Crystals that contain fluorine: density and minimum direct gap

For this table we took 11 crystals that contain fluorine and ran PBEsol+D3 calculations in SIESTA to get their density and minimum direct gap. Mean atomic mass was taken straight from the formula rather than from the calculations.

| crystal | structure | density (g/cm³) | minimum direct gap (eV) | mean atomic mass (u) |
|---|---|---|---|---|
| Sn2IF3 | Cmcm | 5.354 | 2.4 | 70.22 |
| BaClF | P4/nmm | 4.758 | 5.7 | 63.93 |
| NaAgF2 | R-3m | 5.289 | 1.6 | 42.21 |
| SrF2 | fluorite | 4.367 | 7.0 | 41.87 |
| Mg3PbF8 | Pm-3m | 5.023 | 4.9 | 36.01 |
| ZnF2 | rutile | 4.986 | 3.9 | 34.46 |
| CaF2 | rutile | 2.804 | 6.8 | 26.02 |
| CaF2 | fluorite | 3.265 | 7.5 | 26.02 |
| NaMgF3 | Cmcm | 3.142 | 6.7 | 20.86 |
| MgF2 | rutile | 3.116 | 6.7 | 20.77 |
| NaLiMg2F6 | Amm2 | 3.070 | 6.9 | 19.25 |

The highest density in the table belonged to Sn2IF3 (5.354 g/cm³), and the lowest density belonged to CaF2 (rutile) (2.804 g/cm³). There was a rough trend: a higher mean atomic mass tended to come with a higher density. Take BaClF and Mg3PbF8. BaClF had a higher mean atomic mass (63.93 u vs. 36.01 u) but a lower density (4.758 g/cm³ vs. 5.023 g/cm³), which went against the trend. We saw that BaClF was less dense than Mg3PbF8 despite its heavier atoms. They simply took up more room, at 22.312 Å³ per atom versus 11.903 Å³.